## Results for crystals that contain indium: maximum zone-centre phonon frequency without LO shift, formation energy, minimum optical phonon frequency and isotopically pure lattice thermal conductivity at 300 K

Below are 7 crystals that contain indium with their maximum zone-centre phonon frequency without LO shift, formation energy, minimum optical phonon frequency and isotopically pure lattice thermal conductivity at 300 K. The values come from calculations with r2SCAN, run in the unnamed plane-wave code.

```
crystal      structure  max. phonon at Γ, no LO shift (cm⁻¹)  formation energy (eV/atom)  min. optical phonon at Γ (cm⁻¹)  lattice thermal conductivity at 300 K, single isotopes (W/(m K))
Al3GaInAs5         R3m                                   384                      −0.530                            41.79                                                                25
GaIn2Sb3         I-4m2                                   204                      −0.225                            41.07                                                                12
Al3GaInP5          R3m                                   470                      −0.606                            53.50                                                                36
InN                R3m                                   589                      −0.090                            53.84                                                                83
Al3GaInSb5         R3m                                   327                      −0.241                            32.04                                                                19
Ga3In2P5         I-4m2                                   371                      −0.438                            60.36                                                                48
Al2GaIn2As5        R3m                                   373                      −0.474                            37.10                                                                19
```

Where the isotopically pure lattice thermal conductivity at 300 K is higher, the minimum optical phonon frequency is mostly higher as well. Compare Al3GaInSb5 and GaIn2Sb3. The isotopically pure lattice thermal conductivity at 300 K is higher for Al3GaInSb5 (19 W/(m K)) than for GaIn2Sb3 (12 W/(m K)). The minimum optical phonon frequency is lower for Al3GaInSb5 (32.04 cm⁻¹) than for GaIn2Sb3 (41.07 cm⁻¹).

Going down the group in Al3GaInP5 36 W/(m K), Al3GaInAs5 25 W/(m K), Al3GaInSb5 19 W/(m K), the isotopically pure lattice thermal conductivity at 300 K falls at each step. At 83 W/(m K), the isotopically pure lattice thermal conductivity at 300 K of InN is the highest here. The isotopically pure lattice thermal conductivity at 300 K of GaIn2Sb3, 12 W/(m K), is the lowest.